# Computed density and volume per atom of selected crystals of space group Im-3m that contain molybdenum

The density and volume per atom of 7 crystals of space group Im-3m that contain molybdenum were obtained from MACE-MPA-0 calculations performed with MACE and are collected in the table.

| crystal | density (g/cm³) | volume per atom (Å³) |
|---|---|---|
| MoTe3O12 | 4.99 | 13.95 |
| Re3MoO12 | 6.37 | 13.80 |
| NbMo7 | 9.91 | 16.02 |
| WMo7 | 11.30 | 15.71 |
| Ta3Mo5 | 12.80 | 16.58 |
| Au7Mo | 16.86 | 18.16 |
| W7Mo | 17.98 | 15.96 |

- The largest volume per atom in the table is found for Au7Mo (18.16 Å³), and the smallest for Re3MoO12 (13.80 Å³).
- A tendency is observed for the volume per atom to be larger where the density is higher.
- A departure from this tendency is seen for W7Mo and Ta3Mo5. Although the density of W7Mo (17.98 g/cm³) is higher than that of Ta3Mo5 (12.80 g/cm³), its volume per atom is smaller, at 15.96 Å³ against 16.58 Å³.
- Density is obtained as the mean atomic mass divided by the volume per atom. With the mass in u and the volume in Å³, the quotient is multiplied by 1.6605 to give g/cm³.